Table of volume per atom and formation energy for a set of crystals of four elements

For 10 crystals of four elements, the volume per atom and formation energy have been calculated with PET-MAD-S 1.6, using UPET. The results are collected in the table below.

```json
[
  {"crystal": "Be2Pb2As3P (R3m)", "volume per atom (Å³)": 23.2, "formation energy (eV/atom)": -0.003},
  {"crystal": "GaIn2BP4 (P-4m2)", "volume per atom (Å³)": 20.3, "formation energy (eV/atom)": -0.177},
  {"crystal": "Zr2SnPbH6 (Amm2)", "volume per atom (Å³)": 12.7, "formation energy (eV/atom)": -0.188},
  {"crystal": "MgZn3P2S (P4/mmm)", "volume per atom (Å³)": 18.8, "formation energy (eV/atom)": -0.203},
  {"crystal": "AlAuPt10As2 (Pmmm)", "volume per atom (Å³)": 16.0, "formation energy (eV/atom)": -0.332},
  {"crystal": "Cd10Te8SeS (Cm)", "volume per atom (Å³)": 33.5, "formation energy (eV/atom)": -0.604},
  {"crystal": "TiTl2As2S6 (P-3)", "volume per atom (Å³)": 24.8, "formation energy (eV/atom)": -0.692},
  {"crystal": "Sc2Hf3PC4 (R3m)", "volume per atom (Å³)": 13.6, "formation energy (eV/atom)": -1.026},
  {"crystal": "KNa2SbCl6 (P4/m)", "volume per atom (Å³)": 30.8, "formation energy (eV/atom)": -1.536},
  {"crystal": "K2NaBiF6 (P4/mmm)", "volume per atom (Å³)": 18.4, "formation energy (eV/atom)": -2.783}
]
```

The values of formation energy and volume per atom do not appear to be related in any systematic way here. At the upper end of the range, Be2Pb2As3P reaches a formation energy of -0.003 eV/atom. At the lower end stands K2NaBiF6, with -2.783 eV/atom.